# Table of density of states near the Fermi level and Fermi velocity for crystals of two elements

Here are calculated density of states near the Fermi level and Fermi velocity for 6 crystals of two elements. The calculations were done with revPBE in ABINIT. All structures come from an earlier relaxation with r2SCAN. The mean atomic mass column comes from the chemical formula alone.

| crystal | structure | mean atomic mass (u) | DOS within 0.2 eV of the Fermi level (states/eV per atom) | mean Fermi velocity (×10⁵ m/s) |
|---|---|---|---|---|
| AlPt | R-3m | 111.0 | 0.267 | 9.79 |
| CuPt | R-3m | 129.3 | 0.431 | 7.34 |
| WN | wurtzite | 98.9 | 0.692 | 3.87 |
| CuPt | CsCl type | 129.3 | 1.055 | 3.10 |
| NbN | wurtzite | 53.5 | 0.290 | 3.11 |
| PdTe2 | CdI2 type | 120.5 | 0.487 | 6.38 |

Where the Fermi velocity is higher, the density of states near the Fermi level is usually lower. One case against the trend: for PdTe2 the Fermi velocity is 6.38 ×10⁵ m/s and the density of states near the Fermi level is 0.487 states/eV per atom, for NbN the Fermi velocity is 3.11 ×10⁵ m/s and the density of states near the Fermi level is 0.290 states/eV per atom. The higher Fermi velocity here comes with the higher density of states near the Fermi level.